The data set covers 16 films that contain platinum. For each of them the mean nearest-neighbour distance and surface energy were calculated in MACE with MACE-MPA-0, and the results are listed in the table.

```
crystal          crystal structure    film  mean nearest-neighbour distance (Å)  surface energy (J/m²)
PtRu3(100)                    Imm2   4.1 Å                               2.4611                    2.7
PtMo(001)                     Pmma   9.8 Å                               2.7222                    2.2
MnFeNiPt(11-20)                R3m   6.7 Å                               2.4857                    2.1
Fe3Ni2Pt(100)                 Cmmm   3.6 Å                               2.4468                    2.0
Fe2NiPt(110)                  Pmmm   8.5 Å                               2.5253                    1.8
MnPt3(111)              Cu3Au type   9.1 Å                               2.7456                    1.7
Pt3Ge(010)                    C2/m  11.7 Å                               2.5003                    1.6
PdPt3(111)              Cu3Au type   9.1 Å                               2.7910                    1.6
Cu4Pt(10-11)                  R-3m   6.8 Å                               2.5101                    1.5
PtSi(001)                     Pnma  14.8 Å                               2.4321                    1.4
Cu3Pt(111)              Cu3Au type   8.6 Å                               2.6095                    1.3
NiPt3Si4(010)               P2_1/m   3.5 Å                               2.3220                    1.2
InPt2As(100)                Pmn2_1   5.6 Å                               2.5495                    0.9
PtSn(11-20)              NiAs type   6.2 Å                               2.7128                    0.9
PtIrO4(100)                   Cmmm   6.4 Å                               1.9932                    0.9
PtTe(11-20)                   R-3m   7.9 Å                               2.6026                    0.8
```

Among the crystals listed, the highest surface energy belongs to PtRu3(100) (2.7 J/m²) and the lowest surface energy to PtTe(11-20) (0.8 J/m²). The surface energies do not follow the mean nearest-neighbour distances in any clear way across this set. With mean nearest-neighbour distances of 2.5253 Å and 2.5495 Å, Fe2NiPt(110) and InPt2As(100) are almost alike in this respect, yet their surface energies differ clearly, at 1.8 J/m² and 0.9 J/m².